How films that contain antimony compare in electron affinity, band gap, ionisation energy and mean nearest-neighbour distance

The table below lists the electron affinity, band gap, ionisation energy and mean nearest-neighbour distance of 11 films that contain antimony, all calculated with PBEsol in Quantum ESPRESSO.

```
crystal            crystal structure                    film  electron affinity (eV)  band gap (eV)  ionisation energy (eV)  mean nearest-neighbour distance (Å)
Ba2LaSbO6(010)                  C2/m                   6.1 Å                    2.54            2.0                    4.56                                2.150
Na6BiSb(11-20)                 P-6m2                   5.4 Å                    2.55            0.4                    2.92                                3.066
KSbO2(001)                      C2/c                  11.5 Å                    2.64            1.8                    4.47                                2.146
TlSn2SbO6(010)                  Amm2                   5.8 Å                    3.00            2.7                    5.65                                2.020
CaZrNi2Sb2(11-20)                R3m                   4.3 Å                    3.17            0.4                    3.56                                2.482
In2SbAs(110)                       –  9 Å, Sb at the surface                    3.86            0.6                    4.46                                2.651
InSb(110)                zinc blende                  11.5 Å                    3.98            0.6                    4.53                                2.810
GaSb(110)                zinc blende                  10.8 Å                    4.08            0.4                    4.51                                2.634
Al2SbAs(110)                       –  9 Å, As at the surface                    4.25            0.8                    5.05                                2.520
Al6SbAsP4(100)                     –  8 Å, Sb at the surface                    4.39            1.1                    5.50                                2.363
In3SbP2(11-20)                  P3m1                   6.5 Å                    4.58            0.4                    5.01                                2.581
```

Crystals with a larger band gap mostly have a smaller mean nearest-neighbour distance. Compare In2SbAs(110) with CaZrNi2Sb2(11-20). The band gap is larger for In2SbAs(110), 0.6 eV against 0.4 eV, and still the mean nearest-neighbour distance of In2SbAs(110) is larger: 2.651 Å against 2.482 Å. Among the crystals, 3 contain oxygen. Their mean band gap is 2.2 eV, against 0.6 eV for all the others.